### Crystals of space group Pm-3n: Young's modulus and density

The following table brings together 19 crystals of space group Pm-3n, with Young's modulus and density for each, as calculated with PBEsol in the program Quantum ESPRESSO.

```json
[
  {"crystal": "Zr3Sn", "Young's modulus (GPa)": 116.22, "density (g/cm³)": 7.565},
  {"crystal": "Al3Pt", "Young's modulus (GPa)": 129.15, "density (g/cm³)": 7.617},
  {"crystal": "Zr3Au", "Young's modulus (GPa)": 155.33, "density (g/cm³)": 9.668},
  {"crystal": "Ti3Cu", "Young's modulus (GPa)": 156.79, "density (g/cm³)": 5.761},
  {"crystal": "TiMo3", "Young's modulus (GPa)": 191.41, "density (g/cm³)": 9.003},
  {"crystal": "Ti3Hg", "Young's modulus (GPa)": 194.38, "density (g/cm³)": 8.520},
  {"crystal": "V3Au", "Young's modulus (GPa)": 202.92, "density (g/cm³)": 10.470},
  {"crystal": "Ta3Au", "Young's modulus (GPa)": 203.79, "density (g/cm³)": 17.738},
  {"crystal": "V3Sb", "Young's modulus (GPa)": 229.36, "density (g/cm³)": 7.893},
  {"crystal": "Nb3Sb", "Young's modulus (GPa)": 230.96, "density (g/cm³)": 9.263},
  {"crystal": "Ta3Sb", "Young's modulus (GPa)": 239.76, "density (g/cm³)": 15.347},
  {"crystal": "Nb3Os", "Young's modulus (GPa)": 254.72, "density (g/cm³)": 11.695},
  {"crystal": "PtMo3", "Young's modulus (GPa)": 260.36, "density (g/cm³)": 13.209},
  {"crystal": "V3Pt", "Young's modulus (GPa)": 278.69, "density (g/cm³)": 10.775},
  {"crystal": "Nb3Ir", "Young's modulus (GPa)": 282.07, "density (g/cm³)": 11.738},
  {"crystal": "V3Co", "Young's modulus (GPa)": 307.12, "density (g/cm³)": 7.288},
  {"crystal": "V3Ir", "Young's modulus (GPa)": 336.47, "density (g/cm³)": 10.841},
  {"crystal": "Mo3Si", "Young's modulus (GPa)": 359.03, "density (g/cm³)": 9.164},
  {"crystal": "Cr3Si", "Young's modulus (GPa)": 417.48, "density (g/cm³)": 6.872}
]
```

Knowing the density of a crystal here says little about its Young's modulus, as the two do not follow each other in any clear way. The series V3Sb 7.893 g/cm³, Nb3Sb 9.263 g/cm³, Ta3Sb 15.347 g/cm³ shows how the density increases step by step as one element is swapped for its heavier group neighbours.

Of all the crystals listed, Ta3Au has the highest density, namely 17.738 g/cm³, and Ti3Cu the lowest, namely 5.761 g/cm³. The 3 crystals in the table that contain gold have a mean density of 12.625 g/cm³, compared with 9.534 g/cm³ for the rest.